Calculations with AM05 in SIESTA were carried out for 8 crystals of space group R-3 that contain bismuth. The resulting formation energy and lattice parameter a are summarized in the table.

| crystal | formation energy (eV/atom) | a (Å) |
|---|---|---|
| Sc2AlBiO6 | −2.6995 | 5.551 |
| La2AlBiO6 | −2.6884 | 5.921 |
| LiBiF6 | −2.1961 | 5.042 |
| Li2NbBiO6 | −1.8151 | 5.267 |
| LiBiCl6 | −0.9305 | 6.293 |
| Li2NbBiS6 | −0.5591 | 6.335 |
| Li2NbBiSe6 | −0.5420 | 6.480 |
| Pd4PtRuBi6 | −0.1308 | 7.411 |

The largest lattice parameter a in the table is found for Pd4PtRuBi6 (7.411 Å), and the smallest lattice parameter a for LiBiF6 (5.042 Å). Crystals with a larger lattice parameter a tend to have a higher formation energy as well. The tendency does not hold for Sc2AlBiO6 and LiBiF6. With a lattice parameter a of 5.551 Å, Sc2AlBiO6 exceeds LiBiF6 (5.042 Å), but its formation energy, −2.6995 eV/atom, is lower than that of LiBiF6, −2.1961 eV/atom. When the table is divided into the 3 crystals that contain oxygen and the others, mean lattice parameters a of 5.580 Å and 6.312 Å are found, respectively.